Calculations with LAK in VASP provide the maximum zone-centre phonon frequency without LO shift and volume per atom of the 8 crystals of two elements gathered in the table below.

```
crystal    structure  max. phonon at Γ, no LO shift (cm⁻¹)  volume per atom (Å³)
HfN        rock salt                                 488.2                 11.76
OsSi       CsCl type                                 236.8                 12.78
NiSi2       fluorite                                 340.5                 13.26
CoSi2       fluorite                                 355.8                 12.72
CsI        CsCl type                                  61.1                 49.37
WMo             Cmmm                                 234.6                 16.24
TaC        rock salt                                 530.2                 11.34
InN      zinc blende                                 450.3                 16.19
```

Among these crystals the volume per atom is largest for CsI, at 49.37 Å³, and smallest for TaC, at 11.34 Å³. The volume per atom broadly moves against the maximum zone-centre phonon frequency without LO shift, so that crystals whose maximum zone-centre phonon frequency without LO shift is higher tend to have a volume per atom that is smaller. A departure from this tendency is seen for InN and OsSi. Of the two, InN has the higher maximum zone-centre phonon frequency without LO shift, 450.3 cm⁻¹ compared with 236.8 cm⁻¹, whereas its volume per atom, 16.19 Å³, is larger than the 12.78 Å³ of OsSi.